Listed below are 12 crystals that contain zirconium together with their bulk modulus and maximum zone-centre phonon frequency without LO shift, as calculated with PBEsol using VASP 6.6.1.

\begin{tabular}{lrr}
\hline
crystal & bulk modulus (GPa) & max. phonon at Γ, no LO shift (cm⁻¹) \\
\hline
ZrTiO4 (I4\_1/amd) & 200 & 899.2 \\
ZrO2 (P4\_2/mnm) & 211 & 768.9 \\
ZrC (zinc blende) & 154 & 532.1 \\
Ce2ZrSe6 (P-3m1) & 72 & 205.1 \\
ZrTiSi (P-62m) & 146 & 431.3 \\
ZrHf3CN (Amm2) & 194 & 628.8 \\
ZrWC2 (P-6m2) & 308 & 744.0 \\
Zr2NiPt (Amm2) & 167 & 197.8 \\
ZrZnAg2 (Heusler) & 125 & 185.4 \\
Zr2PC (P-3m1) & 176 & 516.9 \\
ZrNiSi4 (R-3m) & 141 & 418.4 \\
BaCaZr2O6 (P4/mmm) & 163 & 789.7 \\
\hline
\end{tabular}

With 899.2 cm⁻¹, the maximum zone-centre phonon frequency without LO shift of ZrTiO4 is the highest in the table. That of ZrZnAg2, 185.4 cm⁻¹, is the lowest. The maximum zone-centre phonon frequency without LO shift and the bulk modulus tend to rise together: where the maximum zone-centre phonon frequency without LO shift is higher, the bulk modulus is mostly higher too. ZrTiSi and Zr2NiPt run against this tendency. ZrTiSi has the higher maximum zone-centre phonon frequency without LO shift of the two (431.3 cm⁻¹ and 197.8 cm⁻¹), while its bulk modulus is lower (146 GPa and 167 GPa).